Table of outward shift of the neighbours and maximum shift of a host atom for point defects in crystals that contain aluminium

The data set covers 14 point defects in crystals that contain aluminium. For each of them the table gives the outward shift of the neighbours and maximum shift of a host atom, calculated with PBEsol in VASP 6.6.1.

```
crystal    crystal structure                                                                                    defect  mean outward shift of neighbours (Å)  max. shift of a host atom (Å)
Al4SbAs2P                R3m                                                As vacancy (site 2 of 2), cell of 31 atoms                                 -0.40                          1.181
Al3InAs3P                 Pm                                                Al vacancy (site 2 of 3), cell of 31 atoms                                 -0.36                          0.916
Al7Cu                   Pmmm                                                Al vacancy (site 1 of 4), cell of 31 atoms                                 -0.07                          0.564
AlP                     Pa-3                                                               P vacancy, cell of 31 atoms                                 -0.17                          0.546
Al7As6P                  R3m                                                As vacancy (site 6 of 6), cell of 41 atoms                                 -0.31                          0.491
MgZnAl4O8              F-43m                                       O vacancy (next to 3 Al and 1 Zn), cell of 27 atoms                                 -0.09                          0.455
InAlSb2                P-4m2                                                       Sb-on-Al antisite, cell of 32 atoms                                  0.25                          0.254
AlInCuO4                 R3m                                                       Al-on-Cu antisite, cell of 28 atoms                                 -0.10                          0.202
VAlSe4                   I-4               Al-on-V antisite, +1.2% biaxial strain in the (001) plane, cell of 30 atoms                                  0.12                          0.163
MnAlGe                P4/nmm                                                       Al-on-Mn antisite, cell of 24 atoms                                  0.04                          0.155
GaAlN2                 P-4m2                                       N vacancy (next to 2 Al and 2 Ga), cell of 31 atoms                                 -0.05                          0.089
GaAl3N4                P-42m  Ga-on-Al antisite (site 1 of 2), −3% biaxial strain in the (001) plane, cell of 32 atoms                                  0.05                          0.048
Nb2Al               P6_3/mmc                                        Al-on-Nb antisite (11-fold site), cell of 36 atoms                                 -0.03                          0.044
Al2RhRu               P4/mmm                                                              Ru vacancy, cell of 31 atoms                                 -0.01                          0.019
```

- In this table the As vacancy in Al4SbAs2P reaches the largest maximum shift of a host atom, 1.181 Å, while the Ru vacancy in Al2RhRu has the smallest maximum shift of a host atom, 0.019 Å.
- Most crystals with a larger outward shift of the neighbours come out with a smaller maximum shift of a host atom.
- The Sb-on-Al antisite in InAlSb2 has a larger outward shift of the neighbours than the Al-on-Nb antisite in Nb2Al (0.25 Å against -0.03 Å), yet its maximum shift of a host atom is larger (0.254 Å against 0.044 Å).
- I see the same kind of exception for the Al-on-V antisite in VAlSe4 and the Ru vacancy in Al2RhRu. With 0.12 Å, the Al-on-V antisite in VAlSe4 has a larger outward shift of the neighbours than the Ru vacancy in Al2RhRu with -0.01 Å, but its maximum shift of a host atom of 0.163 Å is larger than the 0.019 Å of the Ru vacancy in Al2RhRu.
- The mean maximum shift of a host atom comes to 0.863 Å over the 3 crystals that contain arsenic, and to 0.231 Å over all others.